### Calculated mean nearest-neighbour distance, band gap and density of crystals of space group Cmm2 that contain tin

The entries in the table are the mean nearest-neighbour distance, band gap and density of 7 crystals of space group Cmm2 that contain tin, computed with PBEsol in GPAW.

```
crystal     mean nearest-neighbour distance (Å)  band gap (eV)  density (g/cm³)
HfSiSn2O8                                1.9121           2.01            7.124
Ba3Ti2SnO9                               2.1127           2.44            6.455
Zr2GeSnO8                                1.9834           2.51            5.930
Si2GeSnO8                                1.8229           2.38            5.582
ZrSnSe2S2                                2.5452           0.00            4.857
Si3Ge2SnC2                               2.0800           0.00            4.763
Si4GeSn3                                 2.4818           0.00            4.442
```

There is a general tendency in the table for the density to be higher when the band gap is larger. An exception is found in Zr2GeSnO8 and HfSiSn2O8, where the crystal with the larger band gap, Zr2GeSnO8 (2.51 eV against 2.01 eV), has the lower density, 5.930 g/cm³ against 7.124 g/cm³. Whether each of these crystals can be made is a question these calculations do not answer, and some of them exist only on paper.